Calculations with LDA in CP2K supplied the substitution energy and distance to the site's neighbours shown for the 13 point defects in crystals that contain bismuth in this table.

| crystal | crystal structure | defect | substitution energy (eV) | mean distance to neighbours (Å) |
|---|---|---|---|---|
| AlIn3BiAs3 | Amm2 | Se-doped, cell of 32 atoms | -1.29 | 2.6671 |
| BiSbTeSe2 | Cm | S-doped, cell of 30 atoms | -0.04 | 2.7339 |
| BiSbTe2Se | R3m | As-doped, cell of 30 atoms | 0.70 | 2.7407 |
| BiSb5Te6Se3 | Cm | Si-doped, cell of 30 atoms | 0.83 | 2.7579 |
| GeBi4Te7 | P-3m1 | S-doped, cell of 36 atoms | -0.07 | 2.7704 |
| AlGaBiAs | R3m | Pb-doped, cell of 28 atoms | 1.26 | 2.8236 |
| Bi4Se3 | R-3m | Ge-doped, cell of 28 atoms | 0.39 | 2.8569 |
| Bi3Se4 | R-3m | S-doped, cell of 28 atoms | -0.13 | 2.9833 |
| In2BiSb | – | Sn-doped, sheet, cell of 24 atoms | 0.47 | 3.0629 |
| BiSeI | Pnma | Te-doped, cell of 24 atoms | 1.96 | 3.1040 |
| Bi2Te3 | R-3m | Se-doped, cell of 35 atoms | -0.18 | 3.1223 |
| SiBi4Te7 | P-3m1 | Pb-doped, cell of 48 atoms | -0.12 | 3.1536 |
| La4Bi3 | I-43d | Y-doped, cell of 28 atoms | 0.24 | 3.4320 |

The largest distance to the site's neighbours in the set belongs to Y-doped La4Bi3 (3.4320 Å), and the smallest belongs to Se-doped AlIn3BiAs3 (2.6671 Å). Whatever the distance to the site's neighbours, the substitution energy varies without any evident dependence on it in this set.

The defects are neutral, and their energies refer to atoms exchanged with the pure elements.